### Films with (010) faces that contain palladium: density of states near the Fermi level, surface energy, mean nearest-neighbour distance and work function

Here are 9 films with (010) faces that contain palladium with their density of states near the Fermi level, surface energy, mean nearest-neighbour distance and work function, all calculated with PBE in the unnamed code.

| crystal | crystal structure | film | DOS within 0.2 eV of the Fermi level (states/eV per atom) | surface energy (J/m²) | mean nearest-neighbour distance (Å) | work function (eV) |
|---|---|---|---|---|---|---|
| Ti3CoPd2Ge3(010) | Amm2 | 11.5 Å | 0.75 | 1.877 | 2.51 | 3.888 |
| NiPdSi2(010) | P2_1/m | 6.8 Å | 0.41 | 1.517 | 2.29 | 4.614 |
| Mg2PdPt(010) | C2/m | 4.5 Å | 0.51 | 1.143 | 2.68 | 3.877 |
| Ni3PdSi4(010) | P2_1/m | 5.1 Å | 0.48 | 1.587 | 2.27 | 4.547 |
| PdPtSiGe(010) | P2_1/m | 5.4 Å | 0.45 | 1.192 | 2.41 | 4.575 |
| PdBi2(010) | C2/m | 4.3 Å | 0.57 | 0.571 | 2.71 | 3.957 |
| Ga3Pd7(010) | C2/m | 6.2 Å | 0.39 | 1.348 | 2.54 | 4.635 |
| BaPd2BiSb(010) | Pmm2 | 12.2 Å | 0.56 | 0.572 | 2.86 | 3.695 |
| AuPdSn8(010) | C222 | 17.7 Å | 0.46 | 0.326 | 2.82 | 3.986 |

I see a tendency for the density of states near the Fermi level to be lower in crystals whose work function is larger. Against this tendency, Ti3CoPd2Ge3(010) has a larger work function than BaPd2BiSb(010) (3.888 eV against 3.695 eV) and yet a higher density of states near the Fermi level (0.75 states/eV per atom against 0.56 states/eV per atom).